## Computed mean nearest-neighbour distance and surface energy for films that contain caesium

For this sheet I ran PET-MAD-S 1.6+D3(BJ) calculations in UPET on 8 films that contain caesium. The table gives the resulting mean nearest-neighbour distance and surface energy.

```
crystal          crystal structure    film  mean nearest-neighbour distance (Å)  surface energy (J/m²)
Cs2SnI6(111)                 Fm-3m   6.7 Å                                 3.11                  0.137
Cs2SnBr6(111)                Fm-3m  12.5 Å                                 2.88                  0.155
CsKF2(110)                  P4/mmm   5.7 Å                                 2.69                  0.189
CsGeBr2Cl(010)                  Cm   8.0 Å                                 2.67                  0.169
CsLaNF(11-20)                  R3m   7.7 Å                                 2.47                  0.763
CsRbSnF6(11-20)               P3m1   9.3 Å                                 2.17                  0.447
CsRbTiF6(11-20)               P3m1   9.1 Å                                 2.08                  0.463
CsLiTeO4(100)                  I-4   9.1 Å                                 1.99                  0.387
```

The surface energy ranges from 0.137 J/m² for Cs2SnI6(111) up to 0.763 J/m² for CsLaNF(11-20). Crystals with a larger mean nearest-neighbour distance mostly have a lower surface energy. Not every pair follows this. For CsLaNF(11-20) the mean nearest-neighbour distance is 2.47 Å and for CsLiTeO4(100) it is 1.99 Å, so CsLaNF(11-20) has the larger mean nearest-neighbour distance, yet the surface energy of CsLaNF(11-20), 0.763 J/m², is higher than that of CsLiTeO4(100), 0.387 J/m². The 4 crystals that contain fluorine have a mean surface energy of 0.466 J/m². For the others the mean is 0.212 J/m².